We calculated the minimum direct gaps of 15 crystals of space group P3m1 with HSE03, using VASP, and collect the results here. The structures used here come from an earlier relaxation with PBEsol. Unlike the other columns, the mean atomic mass is taken from the formula rather than calculated.

| crystal | minimum direct gap (eV) | mean atomic mass (u) |
|---|---|---|
| In3As2P | 0.53 | 88 |
| Pb6Te2Se3S | 0.66 | 147 |
| MgZn3O4 | 2.66 | 36 |
| MgZnCdS3 | 2.20 | 50 |
| YScInN3 | 2.95 | 48 |
| Al3As2P | 2.81 | 44 |
| Ga3As2P | 1.55 | 65 |
| Mg3HgTe3S | 1.19 | 86 |
| MgZnPbS3 | 2.19 | 66 |
| Ga3SbAs2 | 0.20 | 80 |
| ZnCdSe2 | 1.60 | 84 |
| YAl2InN4 | 2.21 | 39 |
| YAl2GaN4 | 3.22 | 34 |
| Si3Ge5 | 0.81 | 56 |
| Zn2SeS | 2.53 | 60 |

The minimum direct gap spans from 0.20 eV for Ga3SbAs2 to 3.22 eV for YAl2GaN4. The minimum direct gap and the mean atomic mass tend to move in opposite directions, so a larger minimum direct gap usually comes with a lower mean atomic mass. Compare MgZnPbS3 and Si3Ge5. The minimum direct gap is larger for MgZnPbS3 (2.19 eV against 0.81 eV), but the mean atomic mass of MgZnPbS3 is higher (66 u against 56 u), contrary to the trend. Along Al3As2P 2.81 eV, Ga3As2P 1.55 eV, In3As2P 0.53 eV, where one element moves down its group and the rest stays the same, the minimum direct gap goes down at every step. If we split the table, the 3 crystals that contain yttrium come to a mean minimum direct gap of 2.79 eV, compared with 1.58 eV for the remaining ones.